Below are the mean nearest-neighbour distance, formation energy and band gap of 9 crystals of space group Cc. All values were calculated with PBE using the unnamed code. Band gaps calculated with PBE are usually smaller than measured ones.

| crystal | mean nearest-neighbour distance (Å) | formation energy (eV/atom) | band gap (eV) |
|---|---|---|---|
| GaCuSiO4 | 1.709 | -1.74 | 0.74 |
| Ge2SiN4 | 1.794 | -0.27 | 2.33 |
| Ge3Sn3N8 | 1.909 | 0.20 | 0.93 |
| YPd3I2N2 | 2.208 | -0.18 | 0.00 |
| BaPI | 2.874 | -0.80 | 0.24 |
| Ga2Te3 | 2.632 | -0.32 | 0.60 |
| Lu4NbInO10 | 2.025 | -2.94 | 2.94 |
| Nb4AsP3 | 2.550 | -0.94 | 0.00 |
| Ga3As2P | 2.422 | -0.37 | 0.61 |

On the whole, the mean nearest-neighbour distance goes down as the band gap goes up, although some crystals may not fit the trend. A case that breaks the pattern is Lu4NbInO10 next to GaCuSiO4. Its band gap is larger, 2.94 eV compared with 0.74 eV, and still its mean nearest-neighbour distance is larger, 2.025 Å compared with 1.709 Å. The same happens with Ga2Te3 and YPd3I2N2. At 0.60 eV, Ga2Te3 has the larger band gap (0.00 eV for YPd3I2N2), and still its mean nearest-neighbour distance of 2.632 Å is larger than the 2.208 Å found for YPd3I2N2. For the 3 crystals that contain phosphorus, the band gap comes to 0.28 eV on average, against 1.26 eV for the remaining ones.